The table lists 11 cadmium-doped crystals together with their maximum gap near the Fermi level and change in volume per atom, calculated with PBEsol in VASP.

```
crystal     crystal structure                                                             defect  max. gap near the Fermi level (eV)  change in volume (%)
AlN                  wurtzite                                         Cd-doped, cell of 36 atoms                                3.42                  2.57
Na3CuO2                  Ibam                                         Cd-doped, cell of 24 atoms                                0.78                  2.15
Pb2TeSe                  R-3m                                         Cd-doped, cell of 28 atoms                                0.65                 -1.43
NaHO                     Pbcm                                         Cd-doped, cell of 24 atoms                                2.15                  7.25
GaAs                    I-4m2  Cd-doped, −3% biaxial strain in the (001) plane, cell of 32 atoms                                0.41                  0.86
LiZn3SbO6                R-3c                                         Cd-doped, cell of 44 atoms                                1.20                  3.24
GaIn3P4                   R3m                                         Cd-doped, cell of 32 atoms                                0.38                 -0.34
Cu2ZnSnS4                 I-4  Cd-doped, +2% biaxial strain in the (001) plane, cell of 32 atoms                                0.21                  2.24
BiVO4                I4_1/amd                                         Cd-doped, cell of 36 atoms                                2.27                 -2.25
CaSeO4                 I4_1/a                                         Cd-doped, cell of 24 atoms                                2.67                 -0.79
Cu2ZnSnSe4              I-42m                                         Cd-doped, cell of 32 atoms                                0.24                  2.82
```

The largest maximum gap near the Fermi level in the table belongs to Cd-doped AlN, with 3.42 eV, and the smallest to Cd-doped Cu2ZnSnS4, with 0.21 eV. A relation between the maximum gap near the Fermi level and the change in volume per atom is not apparent from these data. Averaged over the 3 crystals that contain copper, the maximum gap near the Fermi level is 0.41 eV, compared with 1.64 eV for the others.